## Calculated density and volume per atom for crystals of space group P4mm that contain sulfur

For this table I ran the unnamed code with PBE on 11 crystals of space group P4mm that contain sulfur and took their density and volume per atom from the output. I added the mean atomic mass for comparison, but it comes straight from the formula rather than from the calculations.

| crystal | density (g/cm³) | mean atomic mass (u) | volume per atom (Å³) |
|---|---|---|---|
| CdSe3S | 4.14 | 76.3 | 30.60 |
| Bi3Te2S | 5.66 | 152.4 | 44.70 |
| ScPt3S | 12.13 | 132.5 | 18.13 |
| CrSiS | 4.53 | 37.4 | 13.69 |
| ZnS7 | 2.45 | 36.2 | 24.56 |
| Be2Cd2S | 4.09 | 55.0 | 22.30 |
| IrSnS3 | 6.03 | 81.4 | 22.41 |
| HfWS3 | 6.16 | 91.7 | 24.72 |
| CuAuS3 | 5.49 | 71.3 | 21.57 |
| Mn2Te3S | 5.29 | 87.5 | 27.45 |
| ScGa5S | 3.90 | 60.8 | 25.92 |

As far as I can see, mean atomic mass and density tend to rise together here. Bi3Te2S and HfWS3 don't fit the trend. Although Bi3Te2S has the higher mean atomic mass (152.4 u versus 91.7 u), its density is lower: 5.66 g/cm³ against 6.16 g/cm³.

I should explain why Bi3Te2S is less dense than HfWS3 when its atoms are heavier. Its volume per atom is 44.70 Å³, compared with 24.72 Å³ for HfWS3, and that outweighs the extra mass. ScPt3S comes out on top in density at 12.13 g/cm³, while ZnS7 sits at the bottom with 2.45 g/cm³.